# Calculated maximum shift of a host atom, outward shift of the neighbours and defect formation energy of point defects in crystals that contain arsenic

The table lists the maximum shift of a host atom, outward shift of the neighbours and defect formation energy of 17 point defects in crystals that contain arsenic, calculated with MACE-MPA-0 in MACE 0.3.16.

| crystal | crystal structure | defect | max. shift of a host atom (Å) | mean outward shift of neighbours (Å) | defect formation energy (eV) |
|---|---|---|---|---|---|
| In2BAsP2 | I-4m2 | As-on-B antisite, cell of 30 atoms | 0.46 | 0.44 | -1.08 |
| AlIn2As2P | Cm | P-on-As antisite (next to 2 Al and 2 In), cell of 36 atoms | 0.10 | -0.08 | -0.05 |
| In4AsP3 | Amm2 | P-on-As antisite, cell of 32 atoms | 0.07 | -0.07 | -0.02 |
| Al4Sb2AsP | R3m | Sb-on-P antisite, cell of 32 atoms | 0.31 | 0.20 | 0.64 |
| Nb6AsP5 | C2 | As-on-P antisite (site 2 of 3), cell of 36 atoms | 0.04 | 0.03 | 0.68 |
| Tl3AsSe3 | R3m | Tl vacancy, cell of 27 atoms | 0.25 | -0.05 | 0.71 |
| Cu6AsP | P4/mmm | As-on-Cu antisite (next to 4 As and 8 Cu), cell of 32 atoms | 0.12 | 0.06 | 1.07 |
| BaSrPt2As2 | P-3m1 | Pt vacancy, cell of 23 atoms | 0.05 | 0.04 | 1.11 |
| Ga6AsP5 | P3m1 | Ga-on-P antisite (site 3 of 5), cell of 36 atoms | 0.04 | 0.04 | 1.52 |
| Ba3AlAs3 | Cmce | As-on-Al antisite, cell of 28 atoms | 0.15 | 0.13 | 1.55 |
| Ga2AsP | P-4m2 | As-on-Ga antisite, cell of 32 atoms | 0.10 | 0.07 | 1.73 |
| AlIn3As4 | R3m | In vacancy (site 3 of 3), cell of 31 atoms | 0.36 | -0.34 | 1.94 |
| Ga5In2As7 | Cm | As vacancy (site 2 of 7), cell of 27 atoms | 0.97 | -0.42 | 2.35 |
| Mg2AsBr | R3m | Mg vacancy (3-fold site), cell of 27 atoms | 0.19 | -0.18 | 2.85 |
| Al3AsN2 | Imm2 | As-on-Al antisite (4-fold site), cell of 30 atoms | 0.32 | 0.32 | 2.96 |
| Al2AsP | P3m1 | P vacancy, cell of 35 atoms | 0.31 | -0.18 | 3.71 |
| LaCrAsS | P4/nmm | La vacancy, cell of 31 atoms | 0.11 | -0.07 | 5.56 |

The mean maximum shift of a host atom is 0.39 Å among the 5 crystals that contain indium and 0.17 Å among the rest. Sorting by maximum shift of a host atom leaves the defect formation energy without any clear pattern. The defects are neutral, and their energies refer to atoms exchanged with the pure elements.